## Calculated Young's modulus, Grüneisen parameter and band gap of crystals of space group C2/m

The table below gives the Young's modulus, Grüneisen parameter and band gap of 12 crystals of space group C2/m, which I calculated with PBEsol in VASP.

| crystal | Young's modulus (GPa) | Grüneisen parameter at 300 K | band gap (eV) |
|---|---|---|---|
| CoSi | 289.6 | 1.778 | 0.0 |
| AlNi | 201.5 | 1.738 | 0.0 |
| Ca6As2PI3 | 53.9 | 1.496 | 1.4 |
| NbSb2 | 185.7 | 1.392 | 0.0 |
| Na3Lu2YS6 | 82.5 | 1.392 | 2.1 |
| CsK2La3S6 | 56.3 | 1.365 | 2.5 |
| TaAs2 | 252.6 | 1.324 | 0.0 |
| BaSrMg4Sb4 | 64.5 | 1.282 | 0.8 |
| BaMg2SbAs | 72.7 | 1.260 | 0.8 |
| NbP2 | 271.4 | 1.132 | 0.0 |
| Al2GaCu3O6 | 196.8 | 1.091 | 1.6 |
| Ga2InCu3O6 | 141.2 | 0.922 | 0.7 |

In this set, knowing the band gap of a crystal tells little about its Grüneisen parameter. I find the largest value of Grüneisen parameter for CoSi, 1.778, and the smallest for Ga2InCu3O6, 0.922.

Some of these crystals exist only on paper, and calculations of this kind do not show which of them can be made.